**Crystals that contain chlorine and their calculated band gap, density and volume per atom**

The following table holds 7 crystals that contain chlorine. For each of them the band gap, density and volume per atom were calculated with optB86b-vdW, and the program used was VASP.

| crystal | band gap (eV) | density (g/cm³) | volume per atom (Å³) |
|---|---|---|---|
| TiSnCl6 (Fm-3m) | 1.489 | 2.34 | 33.610 |
| Cd2AsCl (P3m1) | 0.000 | 4.72 | 29.468 |
| LiCl (zinc blende) | 6.017 | 1.73 | 20.355 |
| Cd2Bi2BrClO4 (Pm) | 2.757 | 6.93 | 19.711 |
| CdBiClO2 (P2_1/m) | 2.943 | 6.78 | 19.052 |
| LiCl (CsCl type) | 4.576 | 2.05 | 17.140 |
| LiCl (rock salt) | 6.501 | 2.13 | 16.521 |

The band gap is largest for LiCl (rock salt), at 6.501 eV, and smallest for Cd2AsCl, at 0.000 eV. Crystals with a larger volume per atom mostly have a smaller band gap. One exception: LiCl (zinc blende) has a larger volume per atom than CdBiClO2 (20.355 Å³ against 19.052 Å³), while its band gap is larger (6.017 eV against 2.943 eV). If we take the 3 crystals that contain lithium, their band gap averages 5.698 eV. For the rest of the table the average is 1.797 eV.